### The density and volume per atom of crystals of space group Imma, calculated

Calculated values of density and volume per atom follow for 8 crystals of space group Imma. Method: PET-MAD-S 1.6. Program: UPET 0.3.1. The column of mean atomic mass needs no calculation, only the formula.

```
crystal	density (g/cm³)	mean atomic mass (u)	volume per atom (Å³)
SiGe4	4.740	63.72	22.32
LaAlRu	7.302	88.99	20.24
TeSe	6.219	103.29	27.58
HfSnS4	5.021	70.91	23.45
TiWS4	5.370	59.99	18.55
PdPbS2	6.957	94.44	22.54
Si2Ge	3.400	42.93	20.97
SrSnO3	6.366	50.87	13.27
```

A higher mean atomic mass tends to go with a larger volume per atom, though not in every case. Not every pair follows the tendency. LaAlRu has a higher mean atomic mass than SiGe4 (88.99 u and 63.72 u), but its volume per atom is smaller (20.24 Å³ and 22.32 Å³).